# Crystals that contain tungsten compared by minimum direct gap, density, mean nearest-neighbour distance and effective hole mass

The values in the following table, the minimum direct gap, density, mean nearest-neighbour distance and effective hole mass of 7 crystals that contain tungsten, were obtained from PBE+D3(BJ) calculations in VASP.

| crystal | minimum direct gap (eV) | density (g/cm³) | mean nearest-neighbour distance (Å) | hole mass (mₑ) |
|---|---|---|---|---|
| WSe3 (P4/ncc) | 0.40 | 6.3 | 2.36 | 0.6 |
| W2Mo2Se5S3 (Cm) | 1.22 | 7.7 | 2.46 | 0.8 |
| WMo2Se4S2 (Cm) | 1.22 | 7.4 | 2.47 | 0.8 |
| WMoTeS3 (Pmn2_1) | 1.23 | 7.3 | 2.45 | 0.9 |
| WMoSe4 (P-6m2) | 1.33 | 8.3 | 2.53 | 0.9 |
| WTeS (C2/m) | 1.10 | 9.0 | 2.50 | 1.1 |
| W2Mo2Te3S5 (Cm) | 1.24 | 7.3 | 2.48 | 1.2 |

Among these crystals, WSe3 has the smallest mean nearest-neighbour distance, 2.36 Å, and WMoSe4 the largest, 2.53 Å. On the whole, the mean nearest-neighbour distance is larger where the density is higher, although the rule is not strict. One exception is W2Mo2Se5S3, which has a higher density than W2Mo2Te3S5 (7.7 g/cm³ against 7.3 g/cm³) but a smaller mean nearest-neighbour distance (2.46 Å against 2.48 Å).

Whether each of these crystals can be made is not something these calculations can decide, and some of them have so far existed only on paper.